Here we look at 21 point defects in crystals that contain gallium. Their outward shift of the neighbours, defect formation energy and maximum shift of a host atom, as listed below, are results of calculations with MACE-MPA-0+D3(BJ), performed in MACE.

| crystal | crystal structure | defect | mean outward shift of neighbours (Å) | defect formation energy (eV) | max. shift of a host atom (Å) |
|---|---|---|---|---|---|
| GaSe | R3m | Ga vacancy (site 2 of 2), cell of 27 atoms | -0.333 | 2.31 | 1.200 |
| GaIn3P4 | Cm | P vacancy (site 2 of 4), cell of 31 atoms | -0.457 | 1.53 | 0.504 |
| Ga4Se3S | P3m1 | Se-on-S antisite, cell of 32 atoms | 0.025 | 0.16 | 0.025 |
| Ga4TeSe2S | P3m1 | Ga-on-Se antisite (site 1 of 2), cell of 32 atoms | 0.193 | 2.54 | 0.219 |
| GaIn2P3 | P3m1 | Ga-on-P antisite (next to 1 Ga and 3 In), cell of 24 atoms | 0.039 | 1.41 | 0.122 |
| GaInS2 | P6_3mc | Ga-on-In antisite, +1.5% biaxial strain in the (0001) plane, cell of 32 atoms | -0.146 | -0.26 | 0.176 |
| GaAs | zinc blende | Ga vacancy, cell of 31 atoms | -0.285 | 2.25 | 0.285 |
| AlGa5P6 | P3m1 | P vacancy (site 5 of 6), cell of 47 atoms | -0.372 | 2.78 | 0.578 |
| Ga3InSe3S | P3m1 | Se vacancy (site 1 of 3), cell of 31 atoms | -0.332 | 1.70 | 0.354 |
| GaIn3O6 | R3 | Ga-on-In antisite (site 1 of 3), cell of 40 atoms | -0.119 | -0.27 | 0.158 |
| Al5GaAs2P4 | P3m1 | Ga-on-P antisite (site 1 of 4), cell of 36 atoms | 0.093 | 2.51 | 0.122 |
| AlGaIn2O6 | P-6m2 | O vacancy (next to 1 Ga and 3 In), cell of 29 atoms | 0.003 | 5.04 | 0.240 |
| Sc2GaN3 | P-3m1 | N vacancy (next to 6 Sc), −0.5% biaxial strain in the (0001) plane, cell of 23 atoms | 0.052 | 4.29 | 0.052 |
| GaIn3Se4 | P3m1 | In-on-Ga antisite, cell of 32 atoms | 0.132 | 0.08 | 0.140 |
| GaInAs2 | Cm | In-on-Ga antisite (site 1 of 3), cell of 24 atoms | 0.115 | 0.19 | 0.136 |
| AlGaCu2O4 | P2/m | Ga vacancy, cell of 31 atoms | 0.158 | 5.32 | 0.194 |
| GaInSe2 | P6_3mc | Se vacancy (next to 3 In), cell of 31 atoms | -0.337 | 2.10 | 0.355 |
| Ga2In2TeSe3 | P3m1 | Te-on-Se antisite (site 3 of 3), cell of 32 atoms | 0.074 | 0.41 | 0.075 |
| Ga2In3As5 | R3m | Ga vacancy (site 2 of 2), cell of 39 atoms | -0.288 | 2.10 | 0.509 |
| GaInP2 | P3m1 | Ga vacancy (site 2 of 3), cell of 35 atoms | -0.113 | 3.20 | 0.270 |
| AlGaCu2Se4 | I-4 | Cu-on-Al antisite, cell of 40 atoms | -0.029 | 1.85 | 0.073 |

The outward shift of the neighbours ranges from -0.457 Å for the P vacancy in GaIn3P4 to 0.193 Å for the Ga-on-Se antisite in Ga4TeSe2S. In most cases, a crystal whose maximum shift of a host atom is larger has an outward shift of the neighbours that is smaller. The trend does not hold for the Ga-on-Se antisite in Ga4TeSe2S and the Cu-on-Al antisite in AlGaCu2Se4. Although the maximum shift of a host atom of the Ga-on-Se antisite in Ga4TeSe2S is larger (0.219 Å compared with 0.073 Å), its outward shift of the neighbours of 0.193 Å is larger than the -0.029 Å of the Cu-on-Al antisite in AlGaCu2Se4.

The defects considered here are neutral, and their energies refer to atoms exchanged with the pure elements.